## Results for crystals of space group R3m: maximum zone-centre phonon frequency without LO shift, formation energy and minimum optical phonon frequency

Calculations with r2SCAN in the unnamed code gave the maximum zone-centre phonon frequency without LO shift, formation energy and minimum optical phonon frequency of 12 crystals of space group R3m, which are listed in the table.

| crystal | max. phonon at Γ, no LO shift (cm⁻¹) | formation energy (eV/atom) | min. optical phonon at Γ (cm⁻¹) |
|---|---|---|---|
| In5Sb4As | 206.9 | -0.26 | 26.54 |
| AlGa2In2Sb5 | 316.7 | -0.22 | 28.64 |
| Al7Sb6As | 358.5 | -0.30 | 32.07 |
| Ga2In5P7 | 369.6 | -0.39 | 33.38 |
| Si3Ge11 | 405.0 | 0.01 | 41.56 |
| Al5SbAs3P | 436.3 | -0.54 | 47.99 |
| Si3Ge4Sn | 404.1 | 0.07 | 49.77 |
| GaAlSb2 | 319.7 | -0.25 | 49.81 |
| Al2In3N5 | 788.1 | -0.58 | 57.71 |
| ZnBe3SeS3 | 620.1 | -1.05 | 70.92 |
| Al4P3N | 700.3 | -0.70 | 89.25 |
| MgAlInO4 | 724.0 | -2.67 | 124.17 |

Si3Ge4Sn had the highest formation energy, at 0.07 eV/atom, and MgAlInO4 the lowest, at -2.67 eV/atom. In general, the formation energy was lower where the maximum zone-centre phonon frequency without LO shift was higher. Si3Ge4Sn and In5Sb4As went against this tendency. Si3Ge4Sn had the higher maximum zone-centre phonon frequency without LO shift (404.1 cm⁻¹ against 206.9 cm⁻¹), yet its formation energy (0.07 eV/atom) was higher than that of In5Sb4As (-0.26 eV/atom).